Calculated maximum shift of a host atom, outward shift of the neighbours and defect formation energy for point defects in crystals that contain nitrogen

I ran MACE-MPA-0 calculations in MACE for 11 point defects in crystals that contain nitrogen, and the table collects the resulting maximum shift of a host atom, outward shift of the neighbours and defect formation energy.

```
crystal,crystal structure,defect,max. shift of a host atom (Å),mean outward shift of neighbours (Å),defect formation energy (eV)
Sc2AlN3,Cmcm,"Sc-on-Al antisite, cell of 24 atoms",0.11,0.062,-1.820
Hf2CN,R-3m,"N-on-C antisite, cell of 52 atoms",0.02,0.019,-1.686
HfN,I4/mmm,"Hf vacancy, +0.75% biaxial strain in the (001) plane, cell of 31 atoms",0.07,0.050,-1.645
TiNbCN,P4/mmm,"Ti-on-Nb antisite, cell of 32 atoms",0.04,-0.033,-1.042
MoN,P6_3mc,"N vacancy (site 1 of 2), cell of 31 atoms",0.10,-0.069,1.302
HfMoCN,P-6,"Mo vacancy (3-fold site), cell of 35 atoms",0.41,0.411,1.981
TaNbN2,Pmm2,"Nb vacancy, cell of 31 atoms",0.09,0.056,2.194
Zr2Hf3N5,R-3m,"N vacancy (site 1 of 3), cell of 29 atoms",0.05,0.044,3.130
Ge2SnN4,Imma,"Sn vacancy, cell of 27 atoms",0.20,0.082,5.537
ScAlN2,P-4m2,"Al vacancy, cell of 31 atoms",0.54,0.533,6.676
Ga5InN6,Cm,"Ga vacancy (site 2 of 5), cell of 23 atoms",0.18,0.117,6.845
```

Crystals with a larger outward shift of the neighbours tend to have a larger maximum shift of a host atom as well, though this is a tendency rather than a strict rule. The trend does not hold everywhere. The N vacancy in Zr2Hf3N5 has a larger outward shift of the neighbours than the N vacancy in MoN (0.044 Å vs. −0.069 Å), and still its maximum shift of a host atom (0.05 Å) is smaller than that of the N vacancy in MoN (0.10 Å). At the top end of the maximum shift of a host atom column sits the Al vacancy in ScAlN2 with 0.54 Å. At the bottom end sits the N-on-C antisite in Hf2CN with 0.02 Å. All defects here are neutral. Their energies refer to atoms exchanged with the pure elements.